This table gathers calculated values of defect formation energy, density of states near the Fermi level and maximum shift of a host atom for 7 point defects in crystals that contain nitrogen. The calculations used r2SCAN and were run in VASP 6.6.1.

| crystal | crystal structure | defect | defect formation energy (eV) | DOS within 0.4 eV of the Fermi level (states/eV per atom) | max. shift of a host atom (Å) |
|---|---|---|---|---|---|
| Ga6PN5 | P3m1 | Li interstitial, cell of 37 atoms | 1.3 | 0.087 | 0.110 |
| Ta3Nb2CN4 | P3m1 | N-on-C antisite, cell of 40 atoms | -2.1 | 0.264 | 0.013 |
| HfTi3C2N2 | P4/mmm | Hf-on-Ti antisite (next to 4 C and 2 N), cell of 32 atoms | -0.1 | 0.289 | 0.042 |
| ZrHfTiN3 | P2/m | Ti vacancy (site 1 of 2), cell of 23 atoms | 3.1 | 0.301 | 0.108 |
| ZrNb3C2N2 | P3m1 | H interstitial, cell of 33 atoms | 0.8 | 0.337 | 0.053 |
| ZrTi3N4 | Pm-3m | Ti-on-Zr antisite, cell of 32 atoms | -0.4 | 0.422 | 0.052 |
| Ti7WN8 | P-3m1 | O interstitial, cell of 33 atoms | 1.1 | 0.424 | 0.796 |

The defect formation energy and the maximum shift of a host atom broadly rise together: where the defect formation energy is higher, the maximum shift of a host atom is mostly larger. Compare the Ti vacancy in ZrHfTiN3 and the O interstitial in Ti7WN8: the defect formation energy is higher for the Ti vacancy in ZrHfTiN3 (3.1 eV against 1.1 eV), while the maximum shift of a host atom of the Ti vacancy in ZrHfTiN3 is smaller (0.108 Å against 0.796 Å). At the two ends of the maximum shift of a host atom range sit the O interstitial in Ti7WN8, with 0.796 Å, and the N-on-C antisite in Ta3Nb2CN4, with 0.013 Å. The defects carry no charge, and their energies are taken relative to the pure elements as the source and sink of atoms.